Calculated Young's modulus, longitudinal speed of sound and effective electron mass for crystals of space group Cm

We look at 19 crystals of space group Cm. Their Young's modulus, longitudinal speed of sound and effective electron mass were calculated with PBEsol. The code was the unnamed code. Note on the mass column: it is taken from the formula, not from the calculations.

<table>
<tr><th>crystal</th><th>Young's modulus (GPa)</th><th>longitudinal speed of sound (km/s)</th><th>mean atomic mass (u)</th><th>electron mass (mₑ)</th></tr>
<tr><td>AlGa3O6</td><td>204</td><td>7.2</td><td>33.21</td><td>0.273</td></tr>
<tr><td>AlGa2InO6</td><td>172</td><td>6.6</td><td>37.72</td><td>0.253</td></tr>
<tr><td>Si9Ge2Sn</td><td>135</td><td>6.9</td><td>43.06</td><td>0.265</td></tr>
<tr><td>ZrHfGe2O8</td><td>159</td><td>6.6</td><td>45.25</td><td>0.528</td></tr>
<tr><td>Sc2AlIn3N6</td><td>142</td><td>6.4</td><td>45.45</td><td>0.192</td></tr>
<tr><td>NbIn2SbO8</td><td>99</td><td>6.0</td><td>47.69</td><td>0.371</td></tr>
<tr><td>Al5Ga3As4P4</td><td>103</td><td>5.9</td><td>47.98</td><td>0.221</td></tr>
<tr><td>CdCu2SiSeS3</td><td>79</td><td>5.0</td><td>55.34</td><td>0.146</td></tr>
<tr><td>Al5InSbAs4P</td><td>90</td><td>5.3</td><td>58.51</td><td>0.149</td></tr>
<tr><td>NaLi2TaSe3S</td><td>11</td><td>2.2</td><td>60.85</td><td>1.454</td></tr>
<tr><td>MgCdSeS</td><td>43</td><td>4.3</td><td>61.94</td><td>0.153</td></tr>
<tr><td>Zn3Al3SbAs2Se3</td><td>82</td><td>4.8</td><td>65.47</td><td>0.106</td></tr>
<tr><td>Al3InSbAs3</td><td>84</td><td>4.9</td><td>67.79</td><td>0.086</td></tr>
<tr><td>GaIn2AsP2</td><td>89</td><td>4.8</td><td>72.71</td><td>0.036</td></tr>
<tr><td>Ga3SbAsP</td><td>102</td><td>4.9</td><td>72.80</td><td>0.037</td></tr>
<tr><td>GaCd2AgSe3S</td><td>48</td><td>3.8</td><td>83.92</td><td>0.063</td></tr>
<tr><td>MgCd2Hg3S6</td><td>46</td><td>3.7</td><td>86.94</td><td>0.053</td></tr>
<tr><td>Mg2Cd3Te3Se2</td><td>38</td><td>3.5</td><td>92.66</td><td>0.109</td></tr>
<tr><td>In4I2BrCl</td><td>24</td><td>2.5</td><td>103.55</td><td>0.184</td></tr>
</table>

The Young's modulus ranges from 11 GPa for NaLi2TaSe3S to 204 GPa for AlGa3O6. As a rule, a higher longitudinal speed of sound comes with a higher Young's modulus. The rule is not strict. CdCu2SiSeS3 and GaIn2AsP2 are one exception. The longitudinal speed of sound of CdCu2SiSeS3 is higher (5.0 km/s against 4.8 km/s). But its Young's modulus is lower (79 GPa against 89 GPa).